### Tin vacancies: outward shift of the neighbours and maximum shift of a host atom

Here you will find 10 tin vacancies, each with its outward shift of the neighbours and maximum shift of a host atom. None of these values are measured. They come from PBE calculations run in VASP 6.6.1.

```
crystal     crystal structure                                                defect  mean outward shift of neighbours (Å)  max. shift of a host atom (Å)
CaSn2Pb                  P2/m            Sn vacancy (site 3 of 4), cell of 23 atoms                                -0.035                          0.120
MnSnO3                    R-3                          Sn vacancy, cell of 39 atoms                                 0.253                          0.400
Si2Sn                    P3m1            Sn vacancy (site 2 of 2), cell of 23 atoms                                -0.533                          0.555
SnPb              zinc blende                          Sn vacancy, cell of 31 atoms                                -0.615                          0.615
Si3Sn                   P-4m2                          Sn vacancy, cell of 31 atoms                                -0.412                          0.635
Si7Sn                     R3m                          Sn vacancy, cell of 31 atoms                                -0.459                          0.679
Si4Ge3Sn3                 R3m           Sn vacancy (next to 4 Ge), cell of 29 atoms                                -0.609                          0.692
AgAuPd6Sn4              P-3m1  Sn vacancy (next to 3 Ag and 8 Pd), cell of 35 atoms                                -0.003                          0.768
Si4GeSn2C5                 Pm            Sn vacancy (site 2 of 2), cell of 23 atoms                                 0.255                          0.828
Si3Ge3Sn2                  Pm            Sn vacancy (site 1 of 2), cell of 31 atoms                                -0.510                          1.273
```

The largest outward shift of the neighbours here is that of the Sn vacancy in Si4GeSn2C5, 0.255 Å, and the smallest is that of the Sn vacancy in SnPb, -0.615 Å. Knowing the outward shift of the neighbours of a crystal in this table tells you little about its maximum shift of a host atom.